What follows is a table of 9 crystals of three elements. The volume per atom, minimum direct gap and density given for each were calculated in VASP with r2SCAN+rVV10.

| crystal | volume per atom (Å³) | minimum direct gap (eV) | density (g/cm³) |
|---|---|---|---|
| CdSe4S (Pmn2_1) | 32.0 | 0.892 | 3.98 |
| Mo2Se3S (P3m1) | 20.0 | 1.206 | 6.38 |
| Zr3HfSe8 (P-4m2) | 23.8 | 0.677 | 6.31 |
| MgCdTe2 (R3m) | 34.0 | 1.835 | 4.78 |
| InAlN2 (P4/mmm) | 10.7 | 3.065 | 6.59 |
| Sc2Ge2Se5 (P-3m1) | 23.4 | 0.953 | 4.96 |
| CdSnO2 (Pmn2_1) | 15.4 | 1.021 | 7.07 |
| BiFeO3 (R3c) | 12.2 | 1.865 | 8.49 |
| SnSeS (C2/m) | 24.8 | 1.387 | 5.13 |

The density tends to run against the volume per atom. Crystals whose volume per atom is larger mostly show a lower density, though not in every case. Zr3HfSe8 is an exception: its volume per atom is larger than that of Sc2Ge2Se5 (23.8 Å³ against 23.4 Å³), yet its density is higher, 6.31 g/cm³ against 4.96 g/cm³. One might expect Zr3HfSe8, with its larger volume per atom, to be the less dense crystal. It is the denser one because its mean atomic mass is 90 u, against 70 u for Sc2Ge2Se5, and density is this mass divided by the volume per atom. Of all the crystals in the table, BiFeO3 has the highest density, 8.49 g/cm³, and CdSe4S the lowest, 3.98 g/cm³. Among the 5 crystals that contain selenium, the mean density is 5.35 g/cm³. The remaining crystals have a mean of 6.73 g/cm³.